### Crystals of space group R-3m: calculated elastic constant C33 and elastic constant C11

The table below collects the elastic constant C33 and elastic constant C11 of 14 crystals of space group R-3m, all of which were calculated at the PET-OMat-S level with UPET.

| crystal | C33 (GPa) | C11 (GPa) |
|---|---|---|
| Ti4VC5 | 461 | 476 |
| Hf3NbC4 | 448 | 469 |
| Ti2CrWC4 | 429 | 468 |
| Ta3Al4C6 | 402 | 397 |
| Sc3GaN4 | 395 | 384 |
| Be2GaCo4Ge | 361 | 344 |
| Y2ScAlN4 | 366 | 309 |
| Fe4Ni2Pt | 312 | 247 |
| NbAgP2 | 157 | 143 |
| Ga2TeN | 41 | 92 |
| LiY3Cd2Pd2 | 49 | 66 |
| Mg2SbBr | 53 | 63 |
| AgAuPb6 | 47 | 59 |
| TlSbTe2 | 34 | 49 |

On the whole, the elastic constant C33 and the elastic constant C11 rise together: where the elastic constant C33 is higher, the elastic constant C11 is usually higher too. One pair that goes against it is Mg2SbBr and Ga2TeN. Although Mg2SbBr has the higher elastic constant C33, 53 GPa compared with 41 GPa, its elastic constant C11 of 63 GPa is lower than the 92 GPa of Ga2TeN.